### Point defects in crystals that contain silver: substitution energy and distance to the site's neighbours

PET-OMAD-S calculations performed in UPET 0.3.1 provide the substitution energy and distance to the site's neighbours of the 7 point defects in crystals that contain silver collected here.

| crystal | crystal structure | defect | substitution energy (eV) | mean distance to neighbours (Å) |
|---|---|---|---|---|
| AgW4 | I4/mmm | In-doped, cell of 25 atoms | -0.660 | 2.9882 |
| In4CuAg | I422 | Li-doped, cell of 24 atoms | -0.408 | 2.7984 |
| InAgO2 | R-3m | Sn-doped, cell of 28 atoms | -0.132 | 2.0975 |
| Li3Ag | P6_3/mmc | Mg-doped, cell of 24 atoms | -0.081 | 2.8982 |
| K2Ag8Te3Se3 | Pmm2 | Rb-doped, cell of 32 atoms | -0.021 | 3.9138 |
| Ag2SiTe3 | Cmc2_1 | Pb-doped, cell of 36 atoms | 0.178 | 3.1465 |
| La2Al6AgAu | P4mm | Cd-doped, cell of 30 atoms | 0.354 | 2.7226 |

The distance to the site's neighbours ranges from 2.0975 Å for Sn-doped InAgO2 to 3.9138 Å for Rb-doped K2Ag8Te3Se3. A comparison of the distance to the site's neighbours and substitution energy columns reveals no consistent trend. All defects considered are neutral. Their energies are given for exchange of atoms with the pure elements.